### Table of mean nearest-neighbour distance, Young's modulus and longitudinal speed of sound for crystals that contain phosphorus

Listed here are 13 crystals that contain phosphorus with their mean nearest-neighbour distance, Young's modulus and longitudinal speed of sound. These are calculated values, obtained with PET-OMAD-S in UPET, not measurements.

```
crystal,mean nearest-neighbour distance (Å),Young's modulus (GPa),longitudinal speed of sound (km/s)
Nb2Cd3SbP3 (R3m),2.489,63,4.523
Al4Sb3P (Amm2),2.525,73,4.925
Al2GaInSb2P2 (Cm),2.493,75,4.693
GaIn3As2P2 (R3m),2.509,75,4.405
Al2InSbP2 (I-4m2),2.469,81,5.205
Ga4Cu2P2Se3S (C2),2.326,88,4.886
Al7As5P2 (R3m),2.417,96,6.029
Al3Ga2AsP4 (R3m),2.370,106,6.329
SnP (rock salt),2.755,110,4.781
Al5BP6 (Cm),2.235,119,7.878
Ga3BP4 (P-43m),2.148,134,6.418
Ga3InB2P6 (P-4m2),2.207,137,6.386
CuPN2 (I-42d),1.759,253,8.033
```

The mean nearest-neighbour distance and the longitudinal speed of sound tend to run in opposite directions here. Where the mean nearest-neighbour distance is larger, the longitudinal speed of sound is mostly lower. One exception is Al4Sb3P. Its mean nearest-neighbour distance is larger than that of Nb2Cd3SbP3 (2.525 Å against 2.489 Å), yet its longitudinal speed of sound is higher (4.925 km/s against 4.523 km/s). Of the crystals listed, SnP has the largest mean nearest-neighbour distance, at 2.755 Å, and CuPN2 has the smallest mean nearest-neighbour distance, at 1.759 Å.